Computed maximum shift of a host atom, density of states near the Fermi level and outward shift of the neighbours for copper vacancies in crystals that contain copper

Table 1 lists the maximum shift of a host atom, density of states near the Fermi level and outward shift of the neighbours of 8 copper vacancies in crystals that contain copper, calculated at the PBEsol level with VASP 6.6.1.

| crystal | crystal structure | defect | max. shift of a host atom (Å) | DOS within 0.4 eV of the Fermi level (states/eV per atom) | mean outward shift of neighbours (Å) |
|---|---|---|---|---|---|
| Mg3Cu5 | C222 | Cu vacancy (site 2 of 4), cell of 31 atoms | 0.33 | 0.3 | −0.005 |
| AlCu | P4/mmm | Cu vacancy, cell of 31 atoms | 0.20 | 0.3 | −0.020 |
| ZnCu6Ge | P-6m2 | Cu vacancy (site 2 of 2), cell of 23 atoms | 0.10 | 0.3 | −0.029 |
| Al2Cu | I4/mcm | Cu vacancy, cell of 23 atoms | 0.08 | 0.4 | −0.052 |
| Al6Cu | C2/m | Cu vacancy, cell of 34 atoms | 0.06 | 0.4 | −0.012 |
| Al2CoCu | P4/mmm | Cu vacancy, cell of 31 atoms | 0.05 | 0.4 | −0.020 |
| Al4CuIr | I422 | Cu vacancy, cell of 23 atoms | 0.04 | 0.4 | −0.037 |
| NiCu3 | Cmmm | Cu vacancy (next to 10 Cu and 2 Ni), cell of 31 atoms | 0.04 | 0.6 | −0.030 |

Crystals with a higher density of states near the Fermi level tend to have a smaller maximum shift of a host atom.